Calculated mean nearest-neighbour distance and electron affinity for films with (101) faces

The table lists 8 films with (101) faces with their mean nearest-neighbour distance and electron affinity. I calculated all values with PBE in CP2K 2026.2.

\begin{tabular}{lrrrr}
\hline
crystal & crystal structure & film & mean nearest-neighbour distance (Å) & electron affinity (eV) \\
\hline
BaZn2As2(101) & – & 12 Å, As at the surface & 2.6942 & 3.962 \\
Ba3Zn6As4P2(101) & – & 12 Å, P at the surface & 2.6436 & 3.844 \\
BaRu2As2(101) & I4/mmm & 4.0 Å & 2.6423 & 4.120 \\
SrNi2As2(101) & I4/mmm & 3.9 Å & 2.4355 & 4.600 \\
Bi2SeO2(101) & I4/mmm & 7.5 Å & 2.3561 & 3.282 \\
Hf3Se2O4(101) & – & 9 Å, Se at the surface & 2.2875 & 4.427 \\
Hf3S2O4(101) & – & 9 Å, S at the surface & 2.2533 & 4.784 \\
HfO2(101) & P4\_2/nmc & 8.8 Å & 2.0405 & 2.630 \\
\hline
\end{tabular}

I find no clear link between the electron affinity and the mean nearest-neighbour distance for these crystals.